## Indium-doped crystals: change in volume per atom and distance to the site's neighbours

Here 13 indium-doped crystals are set side by side by their change in volume per atom and distance to the site's neighbours. Every value was computed with r2SCAN+D4 using the unnamed code.

| crystal | crystal structure | defect | change in volume (%) | mean distance to neighbours (Å) |
|---|---|---|---|---|
| AlAg2BS4 | I-4 | In-doped, cell of 40 atoms | 4.001 | 2.4307 |
| SiC | P6_3mc | In-doped, cell of 32 atoms | 3.184 | 2.1146 |
| LiAl | Fd-3m | In-doped, cell of 32 atoms | 2.654 | 2.8136 |
| Mg2ZnO3 | P-3m1 | In-doped, cell of 54 atoms | 2.473 | 2.1876 |
| ZnAg2SiS4 | Pc | In-doped, cell of 32 atoms | 2.181 | 2.6275 |
| Zn7TeSe2S4 | R3m | In-doped, cell of 42 atoms | 2.064 | 2.6978 |
| Sr2Cu3O5 | Cmmm | In-doped, cell of 40 atoms | 2.040 | 2.0644 |
| Ga7As3P4 | R3 | In-doped, cell of 28 atoms | 1.724 | 2.5447 |
| Mg2Zn3S5 | R3m | In-doped, cell of 40 atoms | 1.399 | 2.6004 |
| AlGaBAs3 | P3m1 | In-doped, cell of 54 atoms | 0.989 | 2.5320 |
| SiSe2 | Ibam | In-doped, cell of 48 atoms | 0.749 | 2.5785 |
| CdSe | rock salt | In-doped, cell of 54 atoms | 0.165 | 2.7877 |
| Cs2TeCl6 | Fm-3m | In-doped, cell of 36 atoms | −1.481 | 2.5349 |

In this set of crystals, the change in volume per atom does not appear to depend in any clear way on the distance to the site's neighbours. In-doped Ga7As3P4 and In-doped Cs2TeCl6 are almost identical in distance to the site's neighbours, at 2.5447 Å and 2.5349 Å, yet their change in volume per atom differs clearly: 1.724 % against −1.481 %. In-doped Cs2TeCl6 has the smallest change in volume per atom in the table (−1.481 %), and In-doped AlAg2BS4 the largest (4.001 %).